**Computed values of density, degree of spin polarisation near the Fermi level and net spin moment per atom for crystals of space group Fm-3m**

In the table that follows, 11 crystals of space group Fm-3m are listed together with their density, degree of spin polarisation near the Fermi level and net spin moment per atom, as calculated with r2SCAN in VASP.

```
crystal     density (g/cm³)  degree of spin polarisation (%)  net moment per atom (μB)
Sr2WMoO6               7.09                               43                       0.2
Sr2CrPbO6              6.74                              100                       0.2
Sr2RuSnO6              6.33                               99                       0.2
Ba2RuSnO6              7.21                               92                       0.2
Cs2MoBr6               4.42                              100                       0.2
FeRu7                 11.78                                7                       0.3
La2MnAlSe6             5.80                               76                       0.4
Ni7Sb                  9.52                               65                       0.4
HfFeIr6               19.61                               31                       0.4
Mg2FeF6                3.53                               94                       0.5
FeAg3                  9.66                               60                       0.8
```

The density and the degree of spin polarisation near the Fermi level are broadly related in the opposite sense, a higher density usually going with a lower degree of spin polarisation near the Fermi level. An exception is provided by Sr2CrPbO6 and Mg2FeF6. The density is higher for Sr2CrPbO6, at 6.74 g/cm³ compared with 3.53 g/cm³, yet the degree of spin polarisation near the Fermi level of Sr2CrPbO6 is higher, at 100 % compared with 94 %. Although Sr2WMoO6 and Ba2RuSnO6 hardly differ in the density, at 7.09 g/cm³ and 7.21 g/cm³, a clear difference is seen in the degree of spin polarisation near the Fermi level, at 43 % and 92 %. A mean density of 11.14 g/cm³ is obtained for the 4 crystals that contain iron, as compared with 6.73 g/cm³ for the others.